For 10 crystals of space group Cm we calculated the Debye temperature and mean nearest-neighbour distance with PBEsol, using VASP, and collected the results in the table below.

| crystal | elastic Debye temperature (K) | mean nearest-neighbour distance (Å) |
|---|---|---|
| B2PN | 1258.2 | 1.67 |
| GaBAsN | 583.1 | 1.81 |
| YAl2GaN4 | 514.2 | 1.94 |
| Al4Sb2AsP | 339.6 | 2.48 |
| TaNbO5 | 285.9 | 1.88 |
| GaIn2As2P | 283.2 | 2.46 |
| Ga5Sb4As | 265.7 | 2.57 |
| In2CdSnAs3P | 243.3 | 2.57 |
| Tl2Bi2Te3Se | 164.7 | 3.09 |
| MgCd3Te4 | 160.4 | 2.80 |

Across the table, a higher Debye temperature tends to go with a smaller mean nearest-neighbour distance. Compare YAl2GaN4 with TaNbO5. Although YAl2GaN4 has the higher Debye temperature (514.2 K, against 285.9 K), its mean nearest-neighbour distance of 1.94 Å is larger than the 1.88 Å of TaNbO5.

With Debye temperatures of 285.9 K and 283.2 K, TaNbO5 and GaIn2As2P are nearly alike in this respect. Their mean nearest-neighbour distances, however, are 1.88 Å and 2.46 Å. Of the crystals in the table, 3 contain nitrogen. Their Debye temperature averages 785.2 K, while the other crystals average 249.0 K.